Crystals that contain vanadium and their calculated volumes per atom

Listed below are the volumes per atom of 14 crystals that contain vanadium, as calculated using vdW-DF and the SIESTA code. The mean atomic mass was obtained from the formula and not from the calculations.

```
crystal         structure  mean atomic mass (u)  volume per atom (Å³)
NbVN2                Fdd2                  43.0                 10.21
TaVW2                Pmmm                 149.9                 16.40
TiVO4               I-4m2                  27.1                 11.62
NbVN2               P-6m2                  43.0                 10.19
V2Mn2O7              C2/m                  29.4                 13.16
VWO5                   Cc                  45.0                 11.60
VWO5                 I4mm                  45.0                 17.13
NbVN2                Pmm2                  43.0                 10.19
TiVO4                Imm2                  27.1                 11.74
LiV2O4               P2/m                  24.7                 10.75
LiV2O4             spinel                  24.7                 10.57
TiVO4              Pmn2_1                  27.1                 10.69
CaVO3    cubic perovskite                  27.8                 11.33
NbVN2                Imm2                  43.0                 10.22
```

We find no systematic dependence of the mean atomic mass on the volume per atom among these crystals. Those 3 crystals that contain tungsten show a mean volume per atom of 15.04 Å³, whereas the others show 10.97 Å³.